**Maximum gap near the Fermi level and substitution energy for a set of gallium-doped crystals**

The table lists the maximum gap near the Fermi level and substitution energy of 18 gallium-doped crystals. All values were calculated with PBEsol in VASP 6.6.1.

```
crystal      crystal structure                                                                 defect  max. gap near the Fermi level (eV)  substitution energy (eV)
SiO2                      C2/c                                             Ga-doped, cell of 24 atoms                                 5.1                     5.639
ScInSi2O7                   C2                                             Ga-doped, cell of 33 atoms                                 3.3                     5.610
BSb                zinc blende                                             Ga-doped, cell of 54 atoms                                 0.6                     0.295
MgZn3O4                   P3m1                                             Ga-doped, cell of 48 atoms                                 0.7                    -0.277
SiGeN2O                   P2_1                                             Ga-doped, cell of 30 atoms                                 3.5                     4.250
Li2GePbS4                I-42m                                             Ga-doped, cell of 32 atoms                                 2.1                     0.520
Al2O3                     R-3c                                             Ga-doped, cell of 40 atoms                                 5.6                     3.092
ZrO2                    P2_1/c                                             Ga-doped, cell of 24 atoms                                 3.5                     7.691
CaZn2O3                   P3m1                                             Ga-doped, cell of 24 atoms                                 1.0                    -0.363
HfSiC2                  Cmc2_1  Ga-doped, +1.5% biaxial strain in the (10-10) plane, cell of 32 atoms                                 1.0                     1.662
Al2SiO5                   Pnnm                                             Ga-doped, cell of 32 atoms                                 4.6                     3.054
CdCu2SiS4               Pmn2_1                                             Ga-doped, cell of 32 atoms                                 1.1                     0.427
LiCd5O3F5                  R3m                                             Ga-doped, cell of 28 atoms                                 0.4                    -1.633
AlSb               zinc blende                                             Ga-doped, cell of 32 atoms                                 1.0                     0.007
AlN                   wurtzite   Ga-doped, +2.4% biaxial strain in the (0001) plane, cell of 72 atoms                                 3.6                     1.782
MgZnO2                    P3m1     Ga-doped, +3% biaxial strain in the (0001) plane, cell of 36 atoms                                 1.6                    -0.078
Al5In2Sb6As                 Cm                                             Ga-doped, cell of 28 atoms                                 0.5                     0.011
ZnSiAsP                     Cc                                             Ga-doped, cell of 32 atoms                                 1.0                     0.401
```

Crystals with a higher substitution energy tend to have a larger maximum gap near the Fermi level as well. Ga-doped ZrO2 and Ga-doped Al2O3 go against this. Although Ga-doped ZrO2 has the higher substitution energy of the two (7.691 eV and 3.092 eV), its maximum gap near the Fermi level of 3.5 eV is smaller than the 5.6 eV of Ga-doped Al2O3. Crystals that contain antimony, 3 in all, average 0.7 eV in maximum gap near the Fermi level, against 2.5 eV for the rest. Defect energies are for neutral defects, with atoms exchanged with the pure elements.